The following 8 crystals of three elements were calculated with PBE in CP2K, and the table reports their maximum atomic spin moment and degree of spin polarisation near the Fermi level. The mean atomic mass column follows from the formula of each crystal and is included for reference.

| crystal | max. spin moment of an atom (μB) | mean atomic mass (u) | degree of spin polarisation (%) |
|---|---|---|---|
| SrZrFe4 (F-43m) | 2.34 | 67.0 | 71.9 |
| ZrCr2N3 (Immm) | 2.88 | 39.5 | 23.3 |
| Rb2MoCl6 (Fm-3m) | 1.92 | 53.3 | 100.0 |
| Al2Ga3Fe5 (C2/m) | 2.02 | 54.2 | 59.3 |
| ZrVH4 (R-3m) | 1.42 | 24.4 | 7.4 |
| Mn5Al2Ga3 (C2/m) | 2.80 | 53.8 | 34.3 |
| Cr2Fe2Ni (Fmm2) | 2.59 | 54.9 | 6.7 |
| Al2CoIr (P2_1) | 0.66 | 76.3 | 1.8 |

In this set of crystals, the mean atomic mass shows no clear dependence on the degree of spin polarisation near the Fermi level. The degrees of spin polarisation near the Fermi level range from 1.8 % for Al2CoIr to 100.0 % for Rb2MoCl6.